The table lists the density of states near the Fermi level and density of 9 crystals of three elements, which I calculated with PBEsol in GPAW. The mean atomic mass is taken from the formula and is not an output of the calculations.

```json
[
  {"crystal": "ZnGeH6", "structure": "R-3", "DOS within 0.2 eV of the Fermi level (states/eV per atom)": 0.122, "mean atomic mass (u)": 18, "density (g/cm³)": 2.92},
  {"crystal": "ScHfH4", "structure": "R-3m", "DOS within 0.2 eV of the Fermi level (states/eV per atom)": 0.213, "mean atomic mass (u)": 38, "density (g/cm³)": 7.31},
  {"crystal": "Al4CoNi3", "structure": "Pm", "DOS within 0.2 eV of the Fermi level (states/eV per atom)": 0.411, "mean atomic mass (u)": 43, "density (g/cm³)": 5.95},
  {"crystal": "RuSbO3", "structure": "P4mm", "DOS within 0.2 eV of the Fermi level (states/eV per atom)": 0.433, "mean atomic mass (u)": 54, "density (g/cm³)": 7.28},
  {"crystal": "Mn2CoIr", "structure": "C2/m", "DOS within 0.2 eV of the Fermi level (states/eV per atom)": 1.464, "mean atomic mass (u)": 90, "density (g/cm³)": 13.21},
  {"crystal": "Cu6PtIr3", "structure": "P-6m2", "DOS within 0.2 eV of the Fermi level (states/eV per atom)": 0.946, "mean atomic mass (u)": 115, "density (g/cm³)": 14.82},
  {"crystal": "GePb4C3", "structure": "Amm2", "DOS within 0.2 eV of the Fermi level (states/eV per atom)": 0.188, "mean atomic mass (u)": 117, "density (g/cm³)": 9.09},
  {"crystal": "Ir2SiGe", "structure": "P2_1/m", "DOS within 0.2 eV of the Fermi level (states/eV per atom)": 0.509, "mean atomic mass (u)": 121, "density (g/cm³)": 13.64},
  {"crystal": "AuBiTe2", "structure": "P3m1", "DOS within 0.2 eV of the Fermi level (states/eV per atom)": 0.289, "mean atomic mass (u)": 165, "density (g/cm³)": 7.74}
]
```

Of all entries, Cu6PtIr3 shows the highest density, at 14.82 g/cm³, while the lowest density belongs to ZnGeH6, at 2.92 g/cm³. In general, where the mean atomic mass is higher, the density tends to be higher too.

This does not hold for AuBiTe2 and Cu6PtIr3. With 165 u against 115 u, AuBiTe2 has the higher mean atomic mass, yet its density is lower: 7.74 g/cm³ against 14.82 g/cm³. More room per atom explains why AuBiTe2 is less dense than Cu6PtIr3. Its volume per atom of 35.462 Å³, against 12.921 Å³, more than makes up for its heavier atoms. Cu6PtIr3 and GePb4C3 have nearly the same mean atomic mass (115 u and 117 u) but clearly different densities (14.82 g/cm³ and 9.09 g/cm³). Averaged over the 3 crystals that contain iridium, the density is 13.89 g/cm³, against 6.71 g/cm³ for the rest.